Calculated minimum optical phonon frequency and volume per atom are given for 9 crystals that contain lutetium. The calculations used LDA and were run in the unnamed code.

\begin{tabular}{lrrr}
\hline
crystal & structure & min. optical phonon at Γ (cm⁻¹) & volume per atom (Å³) \\
\hline
LuAl2BiO6 & P4/mmm & -145.5 & 9.873 \\
LaLuAl2O6 & P4/mmm & -101.6 & 9.950 \\
LuTaO4 & P-4m2 & -144.5 & 10.688 \\
LuNbSiGeO8 & I-4m2 & 95.2 & 10.944 \\
LuTi2BiO6 & P4/mmm & -116.2 & 11.398 \\
LuTaO4 & Pc & 91.5 & 11.621 \\
Lu3GaInN5 & R3m & 51.9 & 11.898 \\
LuSc2BiO6 & P4/mmm & -239.3 & 12.308 \\
La3LuO6 & Cm & 73.2 & 14.705 \\
\hline
\end{tabular}

Sorting the crystals by minimum optical phonon frequency gives no systematic ordering of the volume per atom. Averaged over the 3 crystals that contain bismuth, the minimum optical phonon frequency is -167.0 cm⁻¹, against 11.0 cm⁻¹ for the remaining crystals. Following the usual convention, the table reports imaginary phonon frequencies as negative values. A structure with at least one such frequency is not stable in this form.